### Band gap, density and mean nearest-neighbour distance for crystals that contain iodine

The table below gives the band gap, density and mean nearest-neighbour distance of 17 crystals that contain iodine, which I calculated with r2SCAN in VASP 6.6.1.

| crystal | structure | band gap (eV) | density (g/cm³) | mean nearest-neighbour distance (Å) |
|---|---|---|---|---|
| TlPbI3 | cubic perovskite | 1.643 | 5.30 | 3.403 |
| CsSnI2Br | Imma | 0.460 | 4.29 | 3.265 |
| CsGeIBr2 | P4/mmm | 0.551 | 4.45 | 3.051 |
| RbNiI3 | P6_3/mmc | 1.067 | 4.68 | 3.013 |
| Cs2PdI6 | I4/mmm | 0.707 | 4.91 | 2.999 |
| BaIF | P4/nmm | 4.511 | 5.36 | 2.997 |
| K2PtI6 | Fm-3m | 0.529 | 4.80 | 2.977 |
| K2GeSnI6 | Pm | 2.230 | 3.91 | 2.977 |
| AgI | wurtzite | 1.829 | 5.49 | 2.845 |
| CsCu2I3 | Cmcm | 2.632 | 4.85 | 2.826 |
| Li4IBr3 | Pm-3m | 5.656 | 3.69 | 2.810 |
| BiSI | Pnma | 2.184 | 6.22 | 2.796 |
| CaZrPI | R3m | 0.000 | 4.68 | 2.796 |
| MgCuPI | Pmm2 | 0.000 | 3.96 | 2.449 |
| Zn2PI | P3m1 | 1.239 | 4.58 | 2.406 |
| PbP2H5CI3 | Amm2 | 1.093 | 3.66 | 1.894 |
| ZnI2O6 | P2_1 | 3.658 | 5.20 | 1.847 |

I find the largest value of mean nearest-neighbour distance for TlPbI3, 3.403 Å, and the smallest for ZnI2O6, 1.847 Å. For these crystals, mean nearest-neighbour distance and band gap appear unrelated. Although the mean nearest-neighbour distance of CsCu2I3 (2.826 Å) is close to that of CaZrPI (2.796 Å), their values of band gap, 2.632 eV and 0.000 eV, are well separated.